Crystals of space group Cm compared by density, Young's modulus, mean nearest-neighbour distance and bulk modulus

Here we collect 10 crystals of space group Cm and list their density, Young's modulus, mean nearest-neighbour distance and bulk modulus. All values were calculated with PET-OMat-S, using UPET.

| crystal | density (g/cm³) | Young's modulus (GPa) | mean nearest-neighbour distance (Å) | bulk modulus (GPa) |
|---|---|---|---|---|
| Mg3Hg3SeS5 | 4.95 | 46.0 | 2.51 | 50.3 |
| Zn2Pb3Se2S3 | 5.94 | 31.0 | 2.51 | 31.2 |
| Ni5Pt3Si8 | 8.55 | 177.1 | 2.33 | 169.1 |
| TaSi4Ge5 | 4.75 | 71.5 | 2.43 | 69.0 |
| MnCdO2 | 5.31 | 62.8 | 2.12 | 97.3 |
| WMo6C7 | 9.60 | 571.4 | 2.20 | 350.3 |
| Ta2W4C3N3 | 15.21 | 587.5 | 2.20 | 356.1 |
| Al2In4Sb3P3 | 4.64 | 67.0 | 2.59 | 50.1 |
| YScAl3N5 | 4.52 | 289.0 | 2.07 | 182.7 |
| Al2Sb6PN7 | 5.59 | 76.1 | 2.07 | 64.7 |

If we sort the table by Young's modulus, Ta2W4C3N3 comes out on top with 587.5 GPa and Zn2Pb3Se2S3 at the bottom with 31.0 GPa. You will see that Young's modulus and bulk modulus tend to rise together: where the Young's modulus is higher, the bulk modulus is mostly higher as well. A counterexample is Al2Sb6PN7, which has a higher Young's modulus than MnCdO2 (76.1 GPa against 62.8 GPa) and still a bulk modulus that is lower (64.7 GPa against 97.3 GPa).